**Overview of crystals of space group P4mm with calculated maximum zone-centre phonon frequency without LO shift, minimum optical phonon frequency and mean nearest-neighbour distance**

We calculate the maximum zone-centre phonon frequency without LO shift, minimum optical phonon frequency and mean nearest-neighbour distance of 7 crystals of space group P4mm with vdW-DF-cx, using SIESTA, and collect the values in the table below.

| crystal | max. phonon at Γ, no LO shift (cm⁻¹) | min. optical phonon at Γ (cm⁻¹) | mean nearest-neighbour distance (Å) |
|---|---|---|---|
| WMoO6 | 1009.2 | −126.6 | 1.8261 |
| MgPbO2 | 535.4 | 183.3 | 2.1351 |
| CdSnO2 | 465.6 | 112.9 | 2.2324 |
| GePbO2 | 428.2 | 92.5 | 2.1676 |
| ZnSnS2 | 295.6 | −58.0 | 2.5339 |
| ZnSnSe2 | 205.2 | 40.9 | 2.6671 |
| ZnSnTe2 | 178.2 | 17.5 | 2.8637 |

ZnSnTe2 has the largest mean nearest-neighbour distance in the table, at 2.8637 Å, and WMoO6 the smallest, at 1.8261 Å. Ranking the crystals by mean nearest-neighbour distance and by maximum zone-centre phonon frequency without LO shift gives broadly opposite orders, with a larger mean nearest-neighbour distance usually meaning a lower maximum zone-centre phonon frequency without LO shift. The tendency does not hold between CdSnO2 and GePbO2: the mean nearest-neighbour distance is 2.2324 Å for CdSnO2 and 2.1676 Å for GePbO2, but the maximum zone-centre phonon frequency without LO shift is 465.6 cm⁻¹ for CdSnO2 and 428.2 cm⁻¹ for GePbO2, so CdSnO2 has the higher maximum zone-centre phonon frequency without LO shift. In the series ZnSnS2 2.5339 Å, ZnSnSe2 2.6671 Å, ZnSnTe2 2.8637 Å, one element moves down its group from entry to entry, and the mean nearest-neighbour distance increases every time. We report imaginary phonon frequencies as negative numbers in the table. A structure with one or more of them is not stable in this form.